## Values of formation energy, longitudinal speed of sound and elastic constant C33 for crystals of space group I4_1/amd

Listed here are 9 crystals of space group I4_1/amd together with their formation energy, longitudinal speed of sound and elastic constant C33. All values were obtained from PBEsol calculations carried out in GPAW.

| crystal | formation energy (eV/atom) | longitudinal speed of sound (km/s) | C33 (GPa) |
|---|---|---|---|
| HfGeO4 | -2.624 | 6.7 | 472.75 |
| SnO2 | -1.692 | 6.0 | 201.46 |
| ZrO2 | -3.504 | 7.0 | 220.99 |
| InPO4 | -2.008 | 6.7 | 397.89 |
| ZrSiS4 | -1.081 | 6.6 | 228.72 |
| Si2Ge | 0.022 | 7.0 | 145.18 |
| BSbO4 | -1.742 | 8.1 | 582.35 |
| HfO2 | -3.516 | 5.6 | 227.93 |
| TiO2 | -3.109 | 8.3 | 194.49 |

Values of the longitudinal speed of sound extend from 8.3 km/s in the case of TiO2 to 5.6 km/s in the case of HfO2. A trend linking the elastic constant C33 to the longitudinal speed of sound cannot be discerned among these values. For the series TiO2 8.3 km/s, ZrO2 7.0 km/s, HfO2 5.6 km/s, whose members differ only in one element taken from successive periods of the same group, the longitudinal speed of sound decreases at every step.